The table lists change in volume per atom and distance to the site's neighbours for 8 point defects in crystals that contain cadmium. All values were calculated with PBE+D4 in CP2K.

```json
[
  {"crystal": "AlCd2AgTe4", "crystal structure": "Pmm2", "defect": "I-doped, cell of 32 atoms", "change in volume (%)": 1.3, "mean distance to neighbours (Å)": 3.054},
  {"crystal": "Cd5Te4Se", "crystal structure": "R3m", "defect": "25% Sb", "change in volume (%)": -0.4, "mean distance to neighbours (Å)": 2.844},
  {"crystal": "HgCdSe2", "crystal structure": "P3m1", "defect": "Sb-doped, cell of 36 atoms", "change in volume (%)": 0.9, "mean distance to neighbours (Å)": 2.762},
  {"crystal": "Cd3Hg2Te5", "crystal structure": "R3m", "defect": "11.1% Ga", "change in volume (%)": -0.4, "mean distance to neighbours (Å)": 2.733},
  {"crystal": "Zn3Cd2SeS4", "crystal structure": "R3m", "defect": "Br-doped, cell of 30 atoms", "change in volume (%)": 3.3, "mean distance to neighbours (Å)": 2.694},
  {"crystal": "Cd4SeS3", "crystal structure": "P3m1", "defect": "25% In", "change in volume (%)": 4.4, "mean distance to neighbours (Å)": 2.617},
  {"crystal": "Cd4TeS3", "crystal structure": "P-43m", "defect": "As-doped, cell of 32 atoms", "change in volume (%)": 0.6, "mean distance to neighbours (Å)": 2.611},
  {"crystal": "Cd4TeSe2S", "crystal structure": "Pmm2", "defect": "25% P", "change in volume (%)": -1.8, "mean distance to neighbours (Å)": 2.507}
]
```

The distance to the site's neighbours and the change in volume per atom appear unrelated here.